For 14 crystals that contain nitrogen, the mean nearest-neighbour distance, formation energy and density were calculated with SevenNet-l3i5, using SevenNet 0.13.0. The results are collected in the table that follows. Mean atomic masses follow from the chemical formulas and are therefore not computed quantities.

```
crystal,structure,mean atomic mass (u),mean nearest-neighbour distance (Å),formation energy (eV/atom),density (g/cm³)
Si5GeN8,Pm,23.22,1.750,-0.9484,3.5
ZrMoN2,P-6,53.80,2.148,-0.8276,7.5
AgS3N,R3c,43.61,1.869,0.4237,3.8
Ti2TaN3,Immm,53.12,2.141,-1.5256,8.8
Ti3InN,Pm-3m,54.49,2.275,-0.9136,6.1
NbV2N3,P-3m1,39.47,2.082,-0.9686,6.9
V2WCN2,Pm,54.29,1.948,-0.5074,9.0
Ge5SnN8,Pm,42.42,1.867,0.0005,5.3
Cu4HN,P-43m,44.87,1.657,0.4150,6.9
HfTiCN,R3m,63.09,2.209,-1.3865,9.5
ZrWN2,P4/mmm,75.77,2.239,-0.7996,11.1
TaNb3N4,P-6m2,64.46,2.221,-1.0848,9.8
Ta2WCN2,Pm,97.63,2.090,-0.5294,14.0
Nb2CrN3,Immm,46.64,2.116,-0.6694,7.6
```

Crystals with a higher mean atomic mass tend, on the whole, to have a larger mean nearest-neighbour distance as well. The tendency does not hold everywhere. For Ta2WCN2, the mean atomic mass is 97.63 u, above the 54.49 u of Ti3InN, but the mean nearest-neighbour distance of Ta2WCN2, 2.090 Å, is smaller than that of Ti3InN, 2.275 Å.

One more counterexample is found in V2WCN2 and Nb2CrN3. Even though V2WCN2 has the higher mean atomic mass of the two (54.29 u versus 46.64 u), the mean nearest-neighbour distance of V2WCN2 is smaller, at 1.948 Å compared with 2.116 Å. The largest mean nearest-neighbour distance in the table belongs to Ti3InN (2.275 Å), the smallest to Cu4HN (1.657 Å).